Listed below are 6 germanium-doped crystals that contain silver together with their density of states near the Fermi level, change in volume per atom and distance to the site's neighbours. These values were obtained from calculations with PBEsol performed in VASP.

| crystal | crystal structure | defect | DOS within 0.4 eV of the Fermi level (states/eV per atom) | change in volume (%) | mean distance to neighbours (Å) |
|---|---|---|---|---|---|
| Cu2AgSn | P-6m2 | Ge-doped, cell of 32 atoms | 0.414 | -1.3 | 2.484 |
| SrAg4SbAs | R3m | Ge-doped, cell of 28 atoms | 0.199 | 0.2 | 2.675 |
| Ag3As | P6_3cm | Ge-doped, cell of 24 atoms | 0.230 | -0.5 | 2.798 |
| K2AgBiSb2 | P-4m2 | Ge-doped, cell of 24 atoms | 0.223 | -1.1 | 2.723 |
| Ag | hcp | Ge-doped, cell of 36 atoms | 0.276 | -0.3 | 2.864 |
| MgAgSb | half-Heusler | Ge-doped, cell of 24 atoms | 0.159 | -2.0 | 2.702 |

No clear relation between the density of states near the Fermi level and the change in volume per atom was evident in this table. Of the crystals in the table, Ge-doped Cu2AgSn had the highest density of states near the Fermi level, at 0.414 states/eV per atom, and Ge-doped MgAgSb the lowest, at 0.159 states/eV per atom. Averaged over the 3 crystals that contain antimony, the density of states near the Fermi level was 0.194 states/eV per atom, compared with 0.307 states/eV per atom for the remaining crystals.